### Table of formation energy, density and mean nearest-neighbour distance, crystals of space group P4mm

Calculations with PBEsol in VASP gave formation energy, density and mean nearest-neighbour distance for 11 crystals of space group P4mm. The results are listed below. The mean atomic mass is not a calculated result. It follows from the formula.

| crystal | formation energy (eV/atom) | density (g/cm³) | mean nearest-neighbour distance (Å) | mean atomic mass (u) |
|---|---|---|---|---|
| InCuSn | 0.093 | 8.1 | 2.88 | 99.0 |
| W3MoS12 | -0.043 | 3.7 | 2.21 | 64.5 |
| Li2PbSbP | -0.140 | 5.4 | 2.66 | 74.8 |
| Ge2Sn2Te2SeS | -0.239 | 5.9 | 2.73 | 93.6 |
| CaSc2Sn2 | -0.286 | 3.6 | 2.88 | 73.5 |
| Al2CuIr | -0.413 | 9.4 | 2.51 | 77.4 |
| Al5CoNi3Cu | -0.583 | 6.1 | 2.48 | 43.3 |
| InCuO2 | -0.785 | 7.3 | 2.06 | 52.6 |
| Ba2TaGaN4 | -0.869 | 7.4 | 2.14 | 72.7 |
| Ti2HgN2 | -0.949 | 6.7 | 2.05 | 64.9 |
| Ta3VO10 | -2.594 | 5.0 | 1.85 | 53.8 |

Sorted by formation energy, the crystals show a mostly rising mean nearest-neighbour distance. A crystal with a higher formation energy usually has a larger mean nearest-neighbour distance. W3MoS12 and CaSc2Sn2 break the trend. The formation energy is higher for W3MoS12 (-0.043 eV/atom) than for CaSc2Sn2 (-0.286 eV/atom). The mean nearest-neighbour distance is smaller for W3MoS12 (2.21 Å) than for CaSc2Sn2 (2.88 Å). Whether all these crystals can be made is not shown by this kind of calculation. Some are known only on paper.